Table of change in volume per atom and distance to the site's neighbours for point defects in crystals that contain manganese

The change in volume per atom and distance to the site's neighbours given below were computed for 12 point defects in crystals that contain manganese at the SevenNet-l3i5 level, with SevenNet used for all runs.

```
crystal       crystal structure                      defect  change in volume (%)  mean distance to neighbours (Å)
MnPtSb                 P4_2/mmc                      25% Cu                 -1.28                           2.9623
MnAu2                    I4/mmm  Ag-doped, cell of 27 atoms                  0.18                           2.8911
Mn2Pt2SnSb                  R3m                    12.5% Cr                  0.12                           2.7358
MnNi2Sb                 Heusler                    6.25% Li                  0.65                           2.6915
La2Mn3Ir3Ge4               P2/m                      25% In                  3.97                           2.6781
MnS                        R-3m  Cd-doped, cell of 28 atoms                  2.82                           2.6776
MnFePdSi                  F-43m                      25% Pt                  1.02                           2.5218
MnAlFe2                 Heusler   W-doped, cell of 32 atoms                  0.50                           2.5138
MnZnNi6                  P4/mmm  Cu-doped, cell of 32 atoms                 -0.26                           2.5109
Ti3MnO8                  P6_3mc  Sn-doped, cell of 24 atoms                  2.55                           2.0896
MnAlO3                      P-1   F-doped, cell of 30 atoms                  1.41                           2.0154
MnSnO3                      R3c  Ge-doped, cell of 40 atoms                 -1.90                           1.9790
```

In terms of distance to the site's neighbours, MnPtSb with 25% Cu comes out on top with 2.9623 Å, and Ge-doped MnSnO3 at the bottom with 1.9790 Å. When distance to the site's neighbours is compared with change in volume per atom, no clear pattern is found for these crystals. Of the crystals listed, 3 contain oxygen. Their mean distance to the site's neighbours is 2.0280 Å, against 2.6870 Å for the remainder. A pair with nearly identical distance to the site's neighbours is MnNi2Sb with 6.25% Li and La2Mn3Ir3Ge4 with 25% In, at 2.6915 Å and 2.6781 Å. Their values of change in volume per atom, 0.65 % and 3.97 %, are quite different.